Volume per atom, formation energy, elastic constant C12 and lattice parameter c of crystals of the WC type

The volume per atom, formation energy, elastic constant C12 and lattice parameter c of 8 crystals of the WC type are given below. Each value is a calculated result. The calculations used SevenNet-l3i5 in SevenNet 0.13.0.

| crystal | volume per atom (Å³) | formation energy (eV/atom) | C12 (GPa) | c (Å) |
|---|---|---|---|---|
| AgMo | 16.63 | 0.5620 | 207.46 | 4.958 |
| CoAg | 14.59 | 0.4656 | 143.96 | 4.582 |
| CoPt | 13.71 | -0.0416 | 225.29 | 4.308 |
| CuRh | 13.30 | 0.0579 | 179.73 | 4.249 |
| CoCu | 11.43 | 0.1246 | 172.65 | 4.215 |
| LiPd | 14.24 | -0.4375 | 81.76 | 4.178 |
| CoRh | 12.55 | 0.0847 | 136.17 | 4.128 |
| MoN | 10.29 | -0.3445 | 274.14 | 2.854 |

Of all crystals here, MoN has the highest elastic constant C12. Its value is 274.14 GPa. The lowest elastic constant C12 is that of LiPd, at 81.76 GPa. Knowing the elastic constant C12 does not help to predict the volume per atom for these crystals.